For 7 crystals that contain carbon, we calculated band gaps with AM05 as implemented in SIESTA 5.4.2, and the results are collected below. The structures used here had already been relaxed with HSE06. The mean atomic mass simply comes from the formula and is not an output of the calculations.

```
crystal            band gap (eV)  mean atomic mass (u)
Si6Ge5C (P31m)              0.22                 45.31
Si2GeC (Cm)                 0.81                 35.20
Si6GeC5 (P31m)              1.45                 25.10
K2CO3 (P6_3/mcm)            4.23                 23.03
SiC (wurtzite)              2.14                 20.05
Na2CO3 (P6_3/mcm)           4.21                 17.66
Li2CO3 (P6_3/mcm)           3.70                 12.31
```

- The largest band gap in the table belongs to K2CO3 (4.23 eV), the smallest to Si6Ge5C (0.22 eV).
- As a rule, crystals with a larger band gap here have a lower mean atomic mass, though not every pair follows it.
- The tendency does not hold for K2CO3 and Li2CO3. The band gap is 4.23 eV for K2CO3 and 3.70 eV for Li2CO3, while the mean atomic mass is 23.03 u and 12.31 u respectively, so the mean atomic mass of K2CO3 is higher.
- If we split the table, the 3 crystals that contain oxygen average 4.05 eV in band gap, the remaining ones 1.16 eV.
- Look at Li2CO3 3.70 eV, Na2CO3 4.21 eV, K2CO3 4.23 eV: a single element moves down its group, and the band gap goes up every time.